Reading a table of bulk modulus and band gap for crystals of space group Pm

Here we look at 6 crystals of space group Pm. For each one, the bulk modulus and band gap were computed with PBE+D3(BJ), using the unnamed code, and the results are collected in the table.

```
crystal    bulk modulus (GPa)  band gap (eV)
MgSnO2                     39           1.96
ZnSnF6                     54           1.84
Bi4SeS5                    37           0.47
GeSnSe2S2                  37           0.28
La3YGe2I4                  25           0.25
TiSnSe2S2                  33           0.00
```

Scanning the band gap column, you will find the largest value for MgSnO2, at 1.96 eV, and the smallest for TiSnSe2S2, at 0.00 eV. Sort the rows by band gap and the bulk modulus mostly climbs along with it, so a larger band gap usually means a higher bulk modulus. The trend breaks for MgSnO2 and ZnSnF6: MgSnO2 has a larger band gap (1.96 eV, against 1.84 eV for ZnSnF6), but the bulk modulus of MgSnO2 is lower, at 39 GPa against 54 GPa. These calculations do not settle whether all of the crystals can be made. Some of them have so far only been studied on paper.